# Calculated maximum shift of a host atom, density of states near the Fermi level and maximum atomic spin moment for point defects in crystals that contain cobalt

Here you find calculated maximum shift of a host atom, density of states near the Fermi level and maximum atomic spin moment for 8 point defects in crystals that contain cobalt. The method is PBE, and the program is VASP.

| crystal | crystal structure | defect | max. shift of a host atom (Å) | DOS within 0.4 eV of the Fermi level (states/eV per atom) | max. spin moment of an atom (μB) |
|---|---|---|---|---|---|
| CoIr | R-3m | Ir vacancy, −1.5% biaxial strain in the (0001) plane, cell of 31 atoms | 0.059 | 1.43 | 1.65 |
| Al3Co2Ni | P-3m1 | Ni vacancy, cell of 35 atoms | 0.099 | 0.57 | 0.38 |
| Al2CoNi | Imm2 | Co vacancy (site 1 of 3), cell of 23 atoms | 0.067 | 0.49 | 0.61 |
| CoPd3 | Cu3Au type | Co vacancy, cell of 31 atoms | 0.004 | 1.41 | 2.12 |
| CoNiCu4 | R-3m | Ni-on-Co antisite, cell of 24 atoms | 0.009 | 0.99 | 1.64 |
| YCo3B2 | P6/mmm | Co-on-B antisite, cell of 36 atoms | 0.288 | 0.70 | 1.46 |
| EuAl9Co2 | P6/mmm | Al interstitial, cell of 25 atoms | 1.132 | 0.49 | 6.61 |
| CoNi3Si8 | Pmmm | Co-on-Si antisite (next to 2 Co, 2 Ni and 6 Si), cell of 24 atoms | 0.151 | 0.38 | 1.16 |

The maximum shift of a host atom spans from 0.004 Å for the Co vacancy in CoPd3 to 1.132 Å for the Al interstitial in EuAl9Co2. Crystals with a larger maximum shift of a host atom tend to have a lower density of states near the Fermi level. The trend is not strict. For the Co-on-B antisite in YCo3B2 the maximum shift of a host atom is 0.288 Å, for the Co vacancy in Al2CoNi it is 0.067 Å. So the Co-on-B antisite in YCo3B2 has the larger maximum shift of a host atom. But the density of states near the Fermi level of the Co-on-B antisite in YCo3B2 (0.70 states/eV per atom) is higher than that of the Co vacancy in Al2CoNi (0.49 states/eV per atom). Split the table into two groups. The 3 crystals that contain aluminium have a mean maximum shift of a host atom of 0.433 Å. The rest have a mean of 0.102 Å.